# Table: mean nearest-neighbour distance and surface energy for films that contain carbon

The table below lists the mean nearest-neighbour distance and surface energy of 15 films that contain carbon, all calculated with PET-MAD-S 1.6 in UPET.

| crystal | crystal structure | film | mean nearest-neighbour distance (Å) | surface energy (J/m²) |
|---|---|---|---|---|
| Ta2C(10-10) | CdI2 type | 5.4 Å | 2.1176 | 3.7 |
| ZrTa4C5(100) | C2/m | 9.1 Å | 2.1164 | 3.6 |
| Ta3NbC4(010) | C2/m | 7.9 Å | 2.1556 | 3.6 |
| Mo2C(010) | Pbcn | 9.0 Å | 2.0708 | 3.1 |
| ZrWC(11-20) | P3m1 | 6.3 Å | 2.0967 | 3.0 |
| ScVC2(11-20) | R-3m | 9.2 Å | 2.0113 | 2.6 |
| MoSi3C4(11-20) | P3m1 | 4.6 Å | 1.8291 | 2.5 |
| TiC(001) | rock salt | 10.7 Å | 2.1277 | 2.0 |
| Nb2CN(11-20) | P3m1 | 6.6 Å | 2.0067 | 1.8 |
| Hf2TaNbC4(110) | P4/mmm | 6.8 Å | 2.2166 | 1.7 |
| ZrSiC2(11-20) | R3m | 4.9 Å | 1.9198 | 1.5 |
| TaC(001) | rock salt | 9.0 Å | 2.1341 | 1.5 |
| LaC2(110) | I4/mmm | 8.3 Å | 1.7395 | 0.6 |
| SnC(11-20) | R-3m | 5.3 Å | 1.8028 | 0.6 |
| GePb2C(11-20) | R3m | 8.2 Å | 2.2530 | 0.1 |

As far as this table goes, the surface energy and the mean nearest-neighbour distance are not related in any obvious way. For the 5 entries that contain tantalum, the mean surface energy comes to 2.8 J/m². For all other entries it is 1.8 J/m².